Table of minimum direct gaps for crystals that contain silicon

The values in this table are minimum direct gaps for 10 crystals that contain silicon, calculated in GPAW at the PBEsol level. The atomic positions and cell shapes were taken from a prior r2SCAN relaxation. The mean atomic mass column comes from the chemical formula alone, not from the calculations.

```
crystal              minimum direct gap (eV)  mean atomic mass (u)
SiGe (Ama2)                              0.4                  50.4
W2SiGeO8 (Imm2)                          0.2                  49.7
Si7Sn (P-4m2)                            0.3                  39.4
SiGeSn2O8 (Imm2)                         1.7                  38.8
Y2Si2O7 (C2/m)                           4.8                  31.5
SiGeO4 (P2_1)                            4.7                  27.5
Mg3ZnSi2Ge2O12 (P1)                      3.2                  26.6
ZrSi3O8 (Fmm2)                           5.0                  25.3
Si3GeO8 (Pmmm)                           3.9                  23.7
Si3GeO8 (Fmm2)                           5.2                  23.7
```

In most cases, a crystal whose mean atomic mass is higher has a minimum direct gap that is smaller. The trend does not hold everywhere. Y2Si2O7 has a higher mean atomic mass than Mg3ZnSi2Ge2O12 (31.5 u vs. 26.6 u), and still its minimum direct gap (4.8 eV) is larger than that of Mg3ZnSi2Ge2O12 (3.2 eV).